Calculated density and volume per atom of crystals of space group Cmmm

This table collects the density and volume per atom of 17 crystals of space group Cmmm. The values come from PBE calculations carried out in VASP. The mean atomic mass is not a computed result. It follows from the chemical formula.

| crystal | density (g/cm³) | volume per atom (Å³) | mean atomic mass (u) |
|---|---|---|---|
| MoH3 | 3.65 | 11.25 | 25 |
| TaH | 13.40 | 11.28 | 91 |
| CoSbH4 | 4.20 | 12.16 | 31 |
| BaMg3F8 | 3.92 | 12.77 | 30 |
| LiGeN | 3.94 | 13.16 | 31 |
| ZrZnN | 6.55 | 14.41 | 57 |
| BaZr2O5 | 5.64 | 14.71 | 50 |
| ScS4 | 2.92 | 19.67 | 35 |
| Zr3C2 | 5.00 | 19.77 | 60 |
| BeTeS4 | 3.67 | 19.97 | 44 |
| GaIn | 6.47 | 23.67 | 92 |
| SmNb | 7.93 | 25.46 | 122 |
| YTiGeAs3 | 4.71 | 25.53 | 72 |
| GaInSe | 5.29 | 27.57 | 88 |
| TaBiTe4 | 6.99 | 35.64 | 150 |
| YSbI6 | 5.47 | 36.87 | 122 |
| SrZn2Tl2 | 5.59 | 37.22 | 125 |

At the two ends of the range in volume per atom stand SrZn2Tl2, with 37.22 Å³, and MoH3, with 11.25 Å³. Where the mean atomic mass is higher, the volume per atom is mostly larger too. An exception is TaH. With a higher mean atomic mass than ScS4 (91 u and 35 u), it has the smaller volume per atom (11.28 Å³ and 19.67 Å³).